Calculated electron affinity, band gap and ionisation energy are given here for 9 films with (11-20) faces. The method is PBE, and the program is CP2K. The crystal structures had been relaxed beforehand with PBEsol.

```
crystal	crystal structure	film	electron affinity (eV)	band gap (eV)	ionisation energy (eV)
SrZnCdAs2(11-20)	P3m1	8.6 Å	3.3	0.6	3.93
AgSbTe2(11-20)	R-3m	4.3 Å	3.5	0.7	4.20
ZnSiN2(11-20)	R3m	4.6 Å	4.5	1.1	5.60
SiGe2Sn(11-20)	P3m1	6.2 Å, H-capped	3.2	1.9	5.08
MgZnO2(11-20)	R3m	4.9 Å	3.4	2.1	5.47
AlN(11-20)	P6_3/mmc	16.5 Å	2.5	2.1	4.62
SrAs2O6(11-20)	P-31m	7.4 Å	4.9	2.4	7.25
BaTaSbO6(11-20)	P312	10.7 Å	4.8	2.5	7.30
LiNbO3(11-20)	R-3	10.4 Å	3.3	3.8	7.05
```

The band gap and the ionisation energy tend to rise together in this table. One exception is AlN(11-20). Its band gap of 2.1 eV exceeds the 1.1 eV of ZnSiN2(11-20). Its ionisation energy, 4.62 eV, is nevertheless lower than the 5.60 eV of ZnSiN2(11-20). Crystals that contain oxygen number 4. Their band gap averages 2.7 eV. The rest average 1.3 eV. The band gap is largest for LiNbO3(11-20) (3.8 eV). It is smallest for SrZnCdAs2(11-20) (0.6 eV).